The values in the table are computed ones: the formation energy and minimum direct gap of 15 crystals of four elements, from r2SCAN runs in GPAW.

```
crystal              formation energy (eV/atom)  minimum direct gap (eV)
Al2InBP4 (P3m1)                           -0.31                     0.38
ZnAg2SnS4 (Ama2)                          -0.48                     0.44
Al3InSb3As (Cm)                           -0.32                     0.74
Y3Sc2InN6 (P2/m)                          -1.64                     0.98
Y2In3BN6 (Cm)                             -0.56                     1.09
Al6SbAs2P3 (Cm)                           -0.60                     1.16
MgZnCd3Te5 (Cm)                           -0.66                     1.55
Cs2Pd2PtS4 (Fmmm)                         -0.92                     1.59
MgAl2N2F2 (F-43m)                         -1.90                     1.64
Mg3CdTe2S2 (Cmm2)                         -1.15                     1.91
Ba2Sn3PbO9 (P4/mmm)                       -2.15                     2.40
ScAlGaN3 (P3m1)                           -1.20                     2.52
KInAg2F6 (Fm-3m)                          -1.99                     3.21
LuNb2AlO8 (Cm)                            -3.17                     3.78
Rb2KAsF6 (Fm-3m)                          -2.65                     4.97
```

Al2InBP4 has the highest formation energy in the table, at -0.31 eV/atom, and LuNb2AlO8 has the lowest formation energy, at -3.17 eV/atom. Most crystals with a larger minimum direct gap show a lower formation energy, but this holds as a tendency rather than a rule. The tendency does not hold for MgZnCd3Te5 and Y3Sc2InN6. The minimum direct gap of MgZnCd3Te5 is larger, 1.55 eV compared with 0.98 eV, but its formation energy, -0.66 eV/atom, is higher than that of Y3Sc2InN6, -1.64 eV/atom. Likewise, ScAlGaN3 has a larger minimum direct gap than MgAl2N2F2 (2.52 eV and 1.64 eV), whereas its formation energy, -1.20 eV/atom, is higher than the -1.90 eV/atom of MgAl2N2F2. If we split the table into the 3 crystals that contain fluorine and the rest, the mean formation energy comes out at -2.18 eV/atom and -1.10 eV/atom respectively. Bear in mind that these calculations say nothing about whether every crystal here can be made, and some are known only on paper.